Below are density of states near the Fermi level and net spin moment per atom of 9 crystals of space group Pm-3m that contain nitrogen. None of the values is measured. They were computed in FLEUR with WC. The structures were relaxed beforehand with PBEsol. Mean atomic mass comes from the chemical formula, not from the calculations.

```
crystal  DOS within 0.2 eV of the Fermi level (states/eV per atom)  mean atomic mass (u)  net moment per atom (μB)
Co3PbN                                                        0.95                 79.60                      0.58
Co3InN                                                        0.64                 61.13                      0.52
CdCo3N                                                        0.91                 60.64                      0.60
GaCo3N                                                        0.64                 52.11                      0.49
GaFe3N                                                        1.14                 50.25                      0.85
Mn3GaN                                                        0.65                 49.71                      0.55
Fe4N                                                          1.32                 47.48                      1.78
MnFe3N                                                        1.41                 47.30                      1.83
V3InN4                                                        0.76                 40.46                      0.44
```

The density of states near the Fermi level and the net spin moment per atom tend to rise together. Crystals with a higher density of states near the Fermi level mostly have a larger net spin moment per atom. Not every pair fits. For V3InN4, the density of states near the Fermi level is 0.76 states/eV per atom, higher than the 0.64 states/eV per atom of Co3InN. Its net spin moment per atom of 0.44 μB is smaller than the 0.52 μB of Co3InN. The net spin moment per atom spans from 0.44 μB for V3InN4 to 1.83 μB for MnFe3N. Of the crystals listed, 3 contain iron. On average, their net spin moment per atom is 1.49 μB. For the others it is 0.53 μB.